For 10 crystals that contain phosphorus, the band gaps were calculated with HSE06. The calculations were run in VASP, and the results are collected in the table below. The mean atomic mass is determined by the formula and does not depend on the calculations.

```
crystal    structure  mean atomic mass (u)  band gap (eV)
Al2GaP3        I-4m2                 36.10           2.28
GaIn3P4        P-4m2                 67.26           1.53
Ga2AsP        P4/mmm                 61.34           0.00
AlGa3P4         Amm2                 45.01           2.27
InP         P6_3/mmc                 72.90           0.37
AlP             Imm2                 28.98           2.19
Ga2AsP         P-4m2                 61.34           1.91
GaInP2         P-4m2                 61.62           1.78
InP      zinc blende                 72.90           1.36
Al2GaP3         Imm2                 36.10           2.28
```

In general, the mean atomic mass falls as the band gap rises, though not in every case. GaIn3P4 and Ga2AsP (P4/mmm) run against this tendency. GaIn3P4 has the larger band gap (1.53 eV against 0.00 eV), yet its mean atomic mass is higher (67.26 u against 61.34 u).